The density and Debye temperature of crystals that contain cobalt

Calculated density and Debye temperature are given for 13 crystals that contain cobalt. The calculations were done with SevenNet-l3i5 in SevenNet 0.13.0.

| crystal | density (g/cm³) | elastic Debye temperature (K) |
|---|---|---|
| Ta2CoRu (P4/mmm) | 14.3 | 182.9 |
| Co12W (Im-3) | 9.9 | 264.1 |
| CoPdPt2Si4 (Pm) | 9.6 | 271.6 |
| CoIrSiGe (P2_1) | 10.9 | 289.1 |
| CoNiPt (P3m1) | 13.3 | 311.2 |
| Co2AgIr (Pmmm) | 12.6 | 336.0 |
| TaCo6W (P-6m2) | 12.6 | 362.7 |
| Li11Co2 (I-43m) | 1.5 | 399.9 |
| HfNbCo4Mo2Si4 (Pm) | 8.5 | 423.4 |
| Fe2CoNi (P2/m) | 8.4 | 442.3 |
| MnCoNi2 (P2/m) | 8.7 | 470.4 |
| FeCo6RuSi8 (R3) | 6.8 | 487.2 |
| FeCoNi2B4 (Pm) | 7.1 | 576.1 |

The density ranges from 1.5 g/cm³ for Li11Co2 to 14.3 g/cm³ for Ta2CoRu. Crystals with a higher density mostly have a lower Debye temperature. This is a tendency, not a strict rule. Against this tendency, the Debye temperature of TaCo6W (362.7 K) is higher than that of CoPdPt2Si4 (271.6 K), although TaCo6W has a higher density (12.6 g/cm³ against 9.6 g/cm³).

The calculations leave open whether all of these crystals can be made. Some are known only on paper.